UPET calculations with PET-MAD-S 1.6 provided the outward shift of the neighbours, maximum shift of a host atom and defect formation energy of the 7 tellurium vacancies in the table.

```
crystal   crystal structure                                                                                       defect  mean outward shift of neighbours (Å)  max. shift of a host atom (Å)  defect formation energy (eV)
MoTe2                     –                                            Te vacancy (site 2 of 2), sheet, cell of 35 atoms                                  0.12                           0.17                         1.913
SiTe2                     –                                                          Te vacancy, sheet, cell of 35 atoms                                  0.31                           0.31                         0.143
Al7Te10                 R32                                                   Te vacancy (site 1 of 5), cell of 33 atoms                                 -0.36                           0.60                         2.889
PbTe              rock salt                                                                 Te vacancy, cell of 31 atoms                                 -0.18                           0.64                         2.256
SnPbTe2                Cmmm  Te vacancy (next to 2 Pb and 4 Sn), −1% biaxial strain in the (110) plane, cell of 31 atoms                                 -0.10                           0.24                         2.150
In2Te3                 Immm                                                   Te vacancy (site 4 of 4), cell of 29 atoms                                 -0.03                           0.16                        -1.117
SnSb2Te4                  –                                            Te vacancy (6-fold site), sheet, cell of 27 atoms                                 -0.14                           0.41                         1.637
```

The outward shift of the neighbours tends to fall as the defect formation energy rises across the table. The Te vacancy in MoTe2 departs from this tendency: its defect formation energy is higher than that of the Te vacancy in In2Te3 (1.913 eV against -1.117 eV), yet its outward shift of the neighbours is larger (0.12 Å against -0.03 Å). The defects considered are neutral. Their energies are given with respect to exchange of atoms with the pure elements.